Table of density of states near the Fermi level, substitution energy, change in volume per atom and distance to the site's neighbours for tin-doped crystals

Calculations with r2SCAN in the unnamed code gave the density of states near the Fermi level, substitution energy, change in volume per atom and distance to the site's neighbours of 8 tin-doped crystals shown in the table.

```
crystal     crystal structure                      defect  DOS within 0.4 eV of the Fermi level (states/eV per atom)  substitution energy (eV)  change in volume (%)  mean distance to neighbours (Å)
Zr2InC               P6_3/mmc  Sn-doped, cell of 32 atoms                                                      0.282                    −0.421                 −0.25                           3.2636
Ti3AlC                  Pm-3m  Sn-doped, cell of 35 atoms                                                      0.693                    −0.009                  0.60                           2.9949
GaInBAs3                 P3m1  Sn-doped, cell of 24 atoms                                                      0.108                     0.192                  1.00                           2.4647
Ti3VSi2Ge2               Pmmm  Sn-doped, cell of 32 atoms                                                      0.602                     1.029                  1.56                           2.8444
W4Si5Ge3                 Amm2  Sn-doped, cell of 24 atoms                                                      0.153                     1.178                  2.06                           2.7500
Al6Ni2CuPt               P3m1  Sn-doped, cell of 30 atoms                                                      0.199                     1.199                  1.69                           2.5436
NbAl3                  I4/mmm  Sn-doped, cell of 36 atoms                                                      0.152                     1.485                  1.31                           2.8771
TiS                 NiAs type  Sn-doped, cell of 36 atoms                                                      0.663                     5.003                  3.76                           2.6504
```

The data show a general tendency for change in volume per atom to increase as substitution energy increases. Sn-doped NbAl3 departs from the tendency relative to Sn-doped W4Si5Ge3: substitution energy 1.485 eV against 1.178 eV, change in volume per atom 1.31 % against 2.06 %. Its change in volume per atom is thus smaller although its substitution energy is higher. Of all entries, Sn-doped TiS has the highest substitution energy, at 5.003 eV, and Sn-doped Zr2InC the lowest, at −0.421 eV. Defect energies are for neutral defects, with atoms exchanged with the pure elements.